The maximum atomic spin moment, distance to the site's neighbours, change in volume per atom and gap between filled and empty levels of 10 iridium-doped crystals that contain oxygen were calculated with PBEsol in the unnamed plane-wave code and are gathered in the table that follows.

\begin{tabular}{lrrrrrr}
\hline
crystal & crystal structure & defect & max. spin moment of an atom (μB) & mean distance to neighbours (Å) & change in volume (\%) & gap between filled and empty levels (eV) \\
\hline
SnO2 & P4\_2/mnm & Ir-doped, cell of 24 atoms & 0.5 & 2.003 & -1.4 & 0.00 \\
HfO2 & P4\_2/nmc & Ir-doped, cell of 24 atoms & 0.5 & 1.989 & 0.8 & 0.47 \\
ZrO2 & P4\_2/nmc & Ir-doped, cell of 48 atoms & 0.5 & 1.989 & 0.4 & 0.42 \\
TaInO4 & P2/c & Ir-doped, cell of 24 atoms & 0.8 & 1.970 & -0.5 & 0.00 \\
SrTiO3 & cubic perovskite & Ir-doped, cell of 40 atoms & 0.5 & 1.965 & 0.2 & 0.00 \\
LiNbO3 & R3c & Ir-doped, cell of 40 atoms & 0.9 & 1.956 & -1.0 & 0.00 \\
SrRu2O6 & P-31m & Ir-doped, cell of 27 atoms & 1.0 & 1.947 & 0.7 & 0.08 \\
LiLa2FeO6 & R-3 & Ir-doped, cell of 40 atoms & 2.1 & 1.930 & 2.0 & 0.00 \\
SiO2 & P3\_221 & Ir-doped, cell of 27 atoms & 0.4 & 1.889 & 3.4 & 0.48 \\
BaNi2As2O8 & R-3 & Ir-doped, cell of 52 atoms & 1.6 & 1.867 & 0.5 & 0.37 \\
\hline
\end{tabular}

At 3.4 %, the change in volume per atom of Ir-doped SiO2 is the largest listed, whereas that of Ir-doped SnO2, at −1.4 %, is the smallest. There is a broad tendency for the change in volume per atom to follow the gap between filled and empty levels, so that a larger gap between filled and empty levels mostly comes with a larger change in volume per atom. Among the crystals that break the pattern are Ir-doped ZrO2 and Ir-doped LiLa2FeO6, where a larger gap between filled and empty levels for Ir-doped ZrO2 (0.42 eV against 0.00 eV) goes with a smaller change in volume per atom (0.4 % against 2.0 %).